The table lists the volume per atom, band gap on the k-point mesh and maximum atomic spin moment of 14 crystals that contain rubidium, which we calculate with PBE+U in VASP. A gap below 0.1 eV counts as zero.

```
crystal                volume per atom (Å³)  gap on the k-point mesh (eV)  max. spin moment of an atom (μB)
RbNiPbF7 (Cmcm)                        15.8                          1.99                               1.8
RbFeSiO4 (Pna2_1)                      17.0                          3.24                               4.2
RbCrSn3O8 (Cm)                         13.9                          1.47                               3.0
RbMnF5 (Pmc2_1)                        16.6                          2.31                               3.0
Rb2V2Al2O7 (P1)                        19.9                          1.83                               1.8
Rb2Ni6O7 (Pnnm)                        13.0                          1.65                               1.8
Rb3Mn2CoF9 (P6_3/mmc)                  16.1                          3.42                               4.7
Rb3GdF6 (Fm-3m)                        23.5                          5.47                               6.8
RbScMnF6 (Imma)                        18.2                          3.69                               4.7
Rb2FeGe2O6 (C222_1)                    17.4                          1.79                               3.7
Rb2MnI6O18 (R-3)                       16.9                          1.72                               3.1
RbTaV3O9 (Pmn2_1)                      13.3                          1.50                               1.1
Rb2K2Co3O6 (C2/m)                      18.2                          0.70                               1.7
Rb3V2FeO8 (P-3m1)                      16.7                          2.20                               4.3
```

In most cases, a larger band gap on the k-point mesh goes with a larger maximum atomic spin moment. RbNiPbF7 and Rb2MnI6O18 go against this tendency. The band gap on the k-point mesh of RbNiPbF7 is larger (1.99 eV against 1.72 eV), yet its maximum atomic spin moment is smaller (1.8 μB against 3.1 μB). The results say nothing about whether all of these crystals can be made. Some of them exist only on paper.